The distance to the site's neighbours, change in volume per atom and substitution energy of 8 zinc-doped crystals were calculated with PET-OMat-S, using UPET, and are collected in the table.

```
crystal,crystal structure,defect,mean distance to neighbours (Å),change in volume (%),substitution energy (eV)
Li2AuP,P6_3/mmc,"Zn-doped, cell of 32 atoms",2.7339,0.5,1.38
ZrHg3,Cu3Au type,"Zn-doped, cell of 32 atoms",3.1456,0.1,1.16
Al2In3As4P,R3m,"Zn-doped, cell of 30 atoms",2.5250,-0.1,0.79
Al2CoCu,P4/mmm,"Zn-doped, cell of 32 atoms",2.7030,0.0,0.65
In6PN5,P3m1,"Zn-doped, cell of 48 atoms",2.1229,-1.0,0.58
TiTaAl2,C2/m,"Zn-doped, cell of 36 atoms",2.8525,-0.2,0.42
AlInAsP,R3m,"Zn-doped, cell of 28 atoms",2.4265,-1.9,0.03
CaLiSn,P-6m2,"Zn-doped, cell of 36 atoms",2.8170,-0.7,0.02
```

On the whole, the substitution energy is higher where the change in volume per atom is larger. Compare Zn-doped Al2CoCu with Zn-doped Al2In3As4P: the change in volume per atom is 0.0 % and -0.1 % respectively, so Zn-doped Al2CoCu has the larger change in volume per atom, yet its substitution energy is lower (0.65 eV against 0.79 eV). The largest change in volume per atom belongs to Zn-doped Li2AuP (0.5 %) and the smallest to Zn-doped AlInAsP (-1.9 %).

We treat the defects as neutral. Their energies refer to exchange of atoms with the pure elements.